### Layer spacing and band gap of sheets that contain bismuth

Below are layer spacing and band gap of 7 sheets that contain bismuth, calculated with PBE+D3(BJ) using GPAW.

| crystal | form | layer spacing (Å) | band gap (eV) |
|---|---|---|---|
| BiSbTe2S | 3 layers | 9.6882 | 0.0 |
| NaBiAsBr | 2 layers | 7.6368 | 0.0 |
| Cu3Bi2 | 2 layers | 7.2125 | 0.0 |
| AgBiAsCl | 4 layers | 7.1906 | 0.0 |
| NbBiC2 | 4 layers | 7.1437 | 0.0 |
| PdBi2 | 2 layers | 6.5009 | 0.0 |
| In2BiSb | 4 layers | 4.9137 | 0.0 |

The largest layer spacing belongs to BiSbTe2S (9.6882 Å) and the smallest to In2BiSb (4.9137 Å). There is no clear relation between the layer spacing and the band gap in this table.